Formation energy, density and mean nearest-neighbour distance of crystals that contain indium: calculated values

Calculations with PET-OMat-S in UPET gave the formation energy, density and mean nearest-neighbour distance for 10 crystals that contain indium, which are tabulated below.

| crystal | structure | formation energy (eV/atom) | density (g/cm³) | mean nearest-neighbour distance (Å) |
|---|---|---|---|---|
| Al3InN4 | P-6m2 | -0.8078 | 4.531 | 1.999 |
| AlGaIn4As5P | Cm | -0.2761 | 4.926 | 2.561 |
| In3BAs2P2 | Pm | 0.0696 | 4.960 | 2.339 |
| AlIn3As4 | Pm | -0.2782 | 4.978 | 2.590 |
| AlIn4As5 | I-4 | -0.2807 | 5.059 | 2.580 |
| GaInAsN | I2_12_12_1 | -0.1041 | 5.917 | 2.194 |
| GaInN2 | Pmc2_1 | -0.2128 | 6.399 | 2.024 |
| InTlS2 | P6_3/mmc | -0.5338 | 6.420 | 2.816 |
| Li2In5Ag | I4/mmm | -0.1633 | 6.546 | 3.132 |
| Zr4In2FeCo2Ni | Amm2 | -0.3567 | 7.982 | 2.656 |

We found no systematic connection between the mean nearest-neighbour distance and the formation energy here. Of the crystals listed, In3BAs2P2 had the highest formation energy (0.0696 eV/atom) and Al3InN4 the lowest (-0.8078 eV/atom). The 5 crystals that contain arsenic had a mean formation energy of -0.1739 eV/atom, compared with -0.4149 eV/atom for the others.